Net spin moment per atom and density of crystals that contain silicon

For 6 crystals that contain silicon, the table gives the net spin moment per atom and density. These values come from calculations with PBE, carried out in the unnamed code. The mean atomic mass is not a calculated result. It follows directly from the formula.

| crystal | structure | net moment per atom (μB) | mean atomic mass (u) | density (g/cm³) |
|---|---|---|---|---|
| SmHfSi | I4/mmm | 2.091 | 118.98 | 8.274 |
| FeSiO3 | C2/c | 0.800 | 26.39 | 3.819 |
| Fe2SiSn | P-6m2 | 0.606 | 64.62 | 7.086 |
| Nb5Mn5Si6 | P31m | 0.577 | 56.73 | 6.563 |
| CrCoSi2 | P2_1 | 0.151 | 41.77 | 5.992 |
| Co5Ni3Si2Ge2 | Pmm2 | 0.079 | 56.01 | 8.256 |

Of all the crystals listed, SmHfSi has the highest density (8.274 g/cm³) and FeSiO3 the lowest (3.819 g/cm³). The density and the mean atomic mass tend to move together. A higher density usually comes with a higher mean atomic mass, but not in every case. Co5Ni3Si2Ge2 does not fit this tendency: its density is higher than that of Fe2SiSn (8.256 g/cm³ against 7.086 g/cm³), yet its mean atomic mass is lower (56.01 u against 64.62 u). Although the atoms of Fe2SiSn are heavier, it is the less dense of the two. The reason is that they take up more room, with a volume per atom of 15.14 Å³ against 11.27 Å³ for Co5Ni3Si2Ge2, and density is the mean atomic mass divided by the volume per atom.